Calculations with PBE in FLEUR gave the densities of states near the Fermi level of the 11 crystals that contain silicon listed here. Before these calculations, all structures had been relaxed using LDA. The mean atomic mass came from the formula alone and needed no calculation.

```
crystal     structure  DOS within 0.2 eV of the Fermi level (states/eV per atom)  mean atomic mass (u)
Cd4HgRh2Si        R3m                                                       0.38                 110.5
Ag4HgRh2Si        R3m                                                       0.50                 108.2
ZrWSiN            R3m                                                       0.61                  79.3
NiPdSiGe       Pmn2_1                                                       0.26                  66.5
Na4HgRh2Si        R3m                                                       0.41                  65.8
MoSiGe           I4mm                                                       0.11                  65.6
CoNiSiGe       Pmc2_1                                                       0.34                  54.6
CrCo2Si       Heusler                                                       0.51                  49.5
Ni4Si3Ge           R3                                                       0.34                  49.0
Co2NiSi6         Immm                                                       0.21                  38.3
VSi2             Fddd                                                       0.48                  35.7
```

No clear relation between the density of states near the Fermi level and the mean atomic mass appeared in this table. A mean density of states near the Fermi level of 0.26 states/eV per atom was found for the 4 crystals that contain germanium, compared with 0.44 states/eV per atom for the remainder.